Calculated Fermi velocity and longitudinal speed of sound of 9 crystals of space group P6/mmm (LDA, GPAW).

```
crystal	mean Fermi velocity (×10⁵ m/s)	longitudinal speed of sound (km/s)
ScB2	6.04	11.34
YB2	5.90	8.74
TaB2	9.21	7.08
LuB2	6.89	6.68
Zr	3.47	4.85
Li2Zn	8.20	4.62
Hf	3.79	3.82
LaCu2	5.55	3.79
Li2Pt	8.15	3.73
```

The longitudinal speed of sound ranges from 3.73 km/s for Li2Pt to 11.34 km/s for ScB2. Here the longitudinal speed of sound says little about the Fermi velocity. Averaged over the 4 crystals that contain boron, the longitudinal speed of sound is 8.46 km/s. Over the others it is 4.16 km/s. LaCu2 and Li2Pt have nearly the same longitudinal speed of sound (3.79 km/s and 3.73 km/s) but a clearly different Fermi velocity (5.55 ×10⁵ m/s and 8.15 ×10⁵ m/s).